# Comparing crystals of three elements by effective electron mass and formation energy

For 13 crystals of three elements we calculated the effective electron mass and formation energy with PBE in GPAW, and the results are in the table below.

```json
[
  {"crystal": "MgGeAs2", "structure": "I-42d", "electron mass (mₑ)": 0.1, "formation energy (eV/atom)": -0.274},
  {"crystal": "Cs2LiBi", "structure": "Cmcm", "electron mass (mₑ)": 0.1, "formation energy (eV/atom)": -0.431},
  {"crystal": "Ga2Se2S", "structure": "P1", "electron mass (mₑ)": 0.2, "formation energy (eV/atom)": -0.613},
  {"crystal": "CaCu2O2", "structure": "I4_1/amd", "electron mass (mₑ)": 0.3, "formation energy (eV/atom)": -1.361},
  {"crystal": "Sn4Se7S", "structure": "R3m", "electron mass (mₑ)": 0.3, "formation energy (eV/atom)": -0.341},
  {"crystal": "SrMgCl4", "structure": "P4/mmm", "electron mass (mₑ)": 0.4, "formation energy (eV/atom)": -2.020},
  {"crystal": "SrMgF4", "structure": "P4/mmm", "electron mass (mₑ)": 0.5, "formation energy (eV/atom)": -3.530},
  {"crystal": "Sc3InO6", "structure": "Pm", "electron mass (mₑ)": 0.5, "formation energy (eV/atom)": -2.911},
  {"crystal": "MgHfO3", "structure": "Cmce", "electron mass (mₑ)": 0.6, "formation energy (eV/atom)": -3.071},
  {"crystal": "MgGeO2", "structure": "P3m1", "electron mass (mₑ)": 0.7, "formation energy (eV/atom)": -1.632},
  {"crystal": "Zr3HfO8", "structure": "C2/c", "electron mass (mₑ)": 0.9, "formation energy (eV/atom)": -3.417},
  {"crystal": "LaYBr6", "structure": "P-6", "electron mass (mₑ)": 1.8, "formation energy (eV/atom)": -2.033},
  {"crystal": "ZrCoO3", "structure": "R3c", "electron mass (mₑ)": 5.0, "formation energy (eV/atom)": -2.248}
]
```

There is a rough trend that the formation energy is lower where the effective electron mass is larger. LaYBr6 and SrMgF4 go the other way. Although the effective electron mass of LaYBr6 (1.8 mₑ) is larger than that of SrMgF4 (0.5 mₑ), the formation energy of LaYBr6 (-2.033 eV/atom) is higher than that of SrMgF4 (-3.530 eV/atom).